This table brings together 14 crystals that contain rubidium and reports their bulk modulus, mean nearest-neighbour distance and Young's modulus, which we compute with SevenNet-0 in SevenNet 0.13.0.

| crystal | structure | bulk modulus (GPa) | mean nearest-neighbour distance (Å) | Young's modulus (GPa) |
|---|---|---|---|---|
| RbNa2BiI6 | Fm-3m | 21 | 3.38 | 18.9 |
| RbAlO2 | Pna2_1 | 58 | 2.07 | 78.9 |
| RbF | zinc blende | 21 | 2.73 | 24.8 |
| RbZn2BCl2O3 | R32 | 25 | 1.93 | 27.5 |
| Rb2Cu3S4 | Fmmm | 23 | 2.56 | 20.2 |
| Rb2SrCaBr6 | P2_1/c | 16 | 3.06 | 17.5 |
| Rb4BrClF2 | P4/m | 14 | 2.94 | 13.2 |
| CsRbSb2O6 | Fm-3m | 116 | 2.24 | 208.7 |
| Rb2PtC2 | P-3m1 | 28 | 2.18 | 30.9 |
| Rb4ClF3 | Pm-3m | 19 | 3.04 | 28.7 |
| Rb2Sn2O5 | P4/mmm | 76 | 2.25 | 97.9 |
| RbNiF3 | cubic perovskite | 71 | 2.24 | 84.5 |
| Rb2Al2BiSbO7 | P3m1 | 39 | 2.01 | 42.6 |
| Rb2NbAsP | Immm | 36 | 2.80 | 42.9 |

CsRbSb2O6 has the highest bulk modulus in the table, 116 GPa, and Rb4BrClF2 the lowest, 14 GPa. The Young's modulus and the bulk modulus mostly rise together in this table.

Compare Rb4ClF3 with Rb2Cu3S4: the Young's modulus of Rb4ClF3, 28.7 GPa, exceeds that of Rb2Cu3S4, 20.2 GPa, yet the bulk modulus of Rb4ClF3, 19 GPa, is lower than the 23 GPa of Rb2Cu3S4. Averaged over the 5 crystals that contain oxygen, the bulk modulus comes to 63 GPa, compared with 28 GPa for the rest.